Crystals of two elements: minimum optical phonon frequency and volume per atom

We report the minimum optical phonon frequency and volume per atom of 13 crystals of two elements. The values were obtained from HSE12 calculations in the unnamed plane-wave code.

| crystal | structure | min. optical phonon at Γ (cm⁻¹) | volume per atom (Å³) |
|---|---|---|---|
| Ga2Te5 | I4/m | 65.9 | 32.46 |
| Ag5Sn | R32 | 65.4 | 18.55 |
| Y2Se3 | P-3m1 | 74.4 | 26.83 |
| Y2S3 | P-3m1 | 92.4 | 23.31 |
| NbRh3 | Cu3Au type | 151.2 | 14.14 |
| Pt4Mo | I4/m | 114.2 | 14.94 |
| PtRh | P4/nmm | 88.1 | 14.26 |
| Y2O3 | P-3m1 | 142.8 | 13.39 |
| TiPd | Pmma | 81.5 | 15.31 |
| AgPt | P4/nmm | 76.4 | 16.19 |
| PtRu | P4/nmm | 96.4 | 14.08 |
| AuSn | NiAs type | 52.8 | 22.88 |
| Au5Sn | R32 | 39.5 | 18.37 |

The highest minimum optical phonon frequency in the table belongs to NbRh3, at 151.2 cm⁻¹, and the lowest minimum optical phonon frequency to Au5Sn, at 39.5 cm⁻¹. On the whole, the minimum optical phonon frequency and the volume per atom move in opposite directions, with a higher minimum optical phonon frequency mostly matching a smaller volume per atom. A departure from this pattern appears for Y2Se3 and Au5Sn. The minimum optical phonon frequency is higher for Y2Se3 (74.4 cm⁻¹) than for Au5Sn (39.5 cm⁻¹), yet the volume per atom is larger for Y2Se3 (26.83 Å³) than for Au5Sn (18.37 Å³).